The entries in the table are the minimum optical phonon frequency, bulk modulus, transverse speed of sound and mean nearest-neighbour distance of 10 crystals that contain nitrogen, computed with GFN1-xTB in tblite 0.8.0.

```
crystal,structure,min. optical phonon at Γ (cm⁻¹),bulk modulus (GPa),transverse speed of sound (km/s),mean nearest-neighbour distance (Å)
Ti4C3N,Pm-3m,225.16,266,5.133,2.13
Ti3CN2,Immm,177.24,247,4.676,2.11
HfTi3C2N2,Pmmm,122.44,216,3.970,2.11
Hf2Ti5N7,Immm,90.16,215,3.492,2.09
Si5PbN8,Pm,70.35,145,3.765,1.78
Ga3BiN4,Pm,62.57,93,2.019,2.05
AlB4AsN4,Cm,49.83,43,3.314,1.53
Ga3InSbN3,Pmm2,47.29,94,2.462,2.13
In5P4N,R3m,31.56,66,2.248,2.48
TiGa3N4,Pm-3m,-184.28,118,3.412,2.15
```

If the crystals are compared in pairs, the one with the higher transverse speed of sound mostly has the higher bulk modulus too. AlB4AsN4 and Ga3BiN4 go against this trend. AlB4AsN4 has the higher transverse speed of sound of the two (3.314 km/s against 2.019 km/s), yet its bulk modulus, 43 GPa, is lower than that of Ga3BiN4, 93 GPa. In the table, imaginary phonon frequencies are listed as negative numbers. Where one appears, the structure cannot be considered stable in this form.